VASP was used to calculate maximum atomic spin moment and degree of spin polarisation near the Fermi level at the r2SCAN+rVV10 level for 9 crystals of four elements, and the table reports the values obtained. Structural relaxation was performed separately, with r2SCAN.

| crystal | max. spin moment of an atom (μB) | degree of spin polarisation (%) |
|---|---|---|
| La2CrNiO6 (Fm-3m) | 2.40 | 100.00 |
| MgCdCu2O4 (Pm) | 0.67 | 99.78 |
| CoNiPdPt (P2/m) | 2.15 | 62.24 |
| FeNiPdPt (P2/m) | 3.30 | 57.88 |
| Al4CoPtRh2 (P4/mmm) | 0.95 | 34.27 |
| Al2Ni2Cu3Ag3 (Pm) | 0.54 | 28.65 |
| Al2Ni2Cu3Pt3 (Pm) | 0.81 | 27.38 |
| Ti2Cu5AgW2 (P4mm) | 0.32 | 9.03 |
| Ti2Nb2Cu5Ag (P4mm) | 0.34 | 2.77 |

Maximum atomic spin moment ranges from 0.32 μB for Ti2Cu5AgW2 to 3.30 μB for FeNiPdPt. In general, where the degree of spin polarisation near the Fermi level is higher, the maximum atomic spin moment is larger too. The tendency does not hold for MgCdCu2O4 compared with FeNiPdPt. Although the degree of spin polarisation near the Fermi level of MgCdCu2O4 is higher (99.78 % against 57.88 %), its maximum atomic spin moment, 0.67 μB, is smaller than the 3.30 μB of FeNiPdPt. La2CrNiO6 and MgCdCu2O4 have nearly the same degree of spin polarisation near the Fermi level (100.00 % and 99.78 %) but clearly different maximum atomic spin moments (2.40 μB and 0.67 μB). Splitting the table into the 5 crystals that contain copper and the remainder gives mean maximum atomic spin moments of 0.54 μB and 2.20 μB, respectively.